Table of heat capacity at 300 K and volume per atom, calculated with PET-OMAD-S in UPET, covering 9 crystals that contain potassium. Unlike the other columns, the mean atomic mass follows from the formula alone.

| crystal | isobaric heat capacity at 300 K (J/(K·mol of atoms)) | mean atomic mass (u) | volume per atom (Å³) |
|---|---|---|---|
| RbK3F4 (Pm-3m) | 25.0 | 34.8 | 19.7 |
| RbK3Br4 (Pm-3m) | 26.1 | 65.3 | 36.5 |
| K2Mg2SbP (Imma) | 24.2 | 46.6 | 28.1 |
| RbK3Cl4 (Pm-3m) | 25.9 | 43.1 | 31.7 |
| KZnF3 (cubic perovskite) | 23.0 | 32.3 | 13.3 |
| KLiS (P4/nmm) | 23.4 | 26.0 | 21.0 |
| KBi2 (cubic Laves) | 25.9 | 152.4 | 35.1 |
| KNa3F4 (Pm-3m) | 24.7 | 23.0 | 14.5 |
| K4CdAsP (R3m) | 25.2 | 53.5 | 36.2 |

Where the heat capacity at 300 K is higher, the volume per atom tends to be larger as well. Compare RbK3F4 with K2Mg2SbP: RbK3F4 has the higher heat capacity at 300 K (25.0 J/(K·mol of atoms) against 24.2 J/(K·mol of atoms)) but the smaller volume per atom (19.7 Å³ against 28.1 Å³). KNa3F4 and KLiS also go against the trend. KNa3F4 has the higher heat capacity at 300 K (24.7 J/(K·mol of atoms) against 23.4 J/(K·mol of atoms)), yet its volume per atom is smaller (14.5 Å³ against 21.0 Å³). RbK3Br4 has the highest heat capacity at 300 K, at 26.1 J/(K·mol of atoms). KZnF3 has the lowest, at 23.0 J/(K·mol of atoms). In the series RbK3F4 25.0 J/(K·mol of atoms), RbK3Cl4 25.9 J/(K·mol of atoms), RbK3Br4 26.1 J/(K·mol of atoms), where a single element is exchanged down its group, each step increases the heat capacity at 300 K. Taking only the 3 crystals that contain rubidium gives a mean heat capacity at 300 K of 25.7 J/(K·mol of atoms). All other entries give 24.4 J/(K·mol of atoms).